For 14 crystals that contain titanium, the table gives the minimum direct gap, density and maximum zone-centre phonon frequency without LO shift as calculated with r2SCAN. The calculations were run in the unnamed code.

```
crystal     structure  minimum direct gap (eV)  density (g/cm³)  max. phonon at Γ, no LO shift (cm⁻¹)
Ti3GeO8          P312                      4.0              2.1                               1034.42
MgTiO3           P4mm                      3.7              3.2                                828.97
ThTi2O6          C2/m                      3.7              6.1                                763.16
TiO2             C2/m                      3.4              3.7                                851.04
TiGeO4         I4_1/a                      3.1              5.4                                810.70
ZrTiO4         I4_1md                      2.9              4.8                                799.36
HfTiPb2O6        Pmm2                      2.7              9.0                                729.23
TiSiO4           Cmmm                      1.5              4.3                                874.50
ZrTiCo2Sb2      P-4m2                      1.3              7.8                                265.47
TiZnCuAgS4        I-4                      1.1              4.2                                404.97
Ti2AlCuO6          R3                      1.1              4.8                                727.35
HfTiS4         P2_1/m                      1.0              5.2                                361.31
TiCdCu2S4       I-42m                      1.0              4.3                                411.41
HfTiNi2Sn2     Pmn2_1                      0.5              9.0                                268.01
```

On the whole, the maximum zone-centre phonon frequency without LO shift tends to be higher where the minimum direct gap is larger. This does not hold for ThTi2O6 and TiSiO4. Although ThTi2O6 has a larger minimum direct gap, 3.7 eV against 1.5 eV, its maximum zone-centre phonon frequency without LO shift of 763.16 cm⁻¹ is lower than the 874.50 cm⁻¹ of TiSiO4. Of ZrTiCo2Sb2 and TiCdCu2S4, ZrTiCo2Sb2 has the larger minimum direct gap, 1.3 eV to 1.0 eV, and still its maximum zone-centre phonon frequency without LO shift (265.47 cm⁻¹) is lower than that of TiCdCu2S4 (411.41 cm⁻¹). So this pair breaks the tendency too.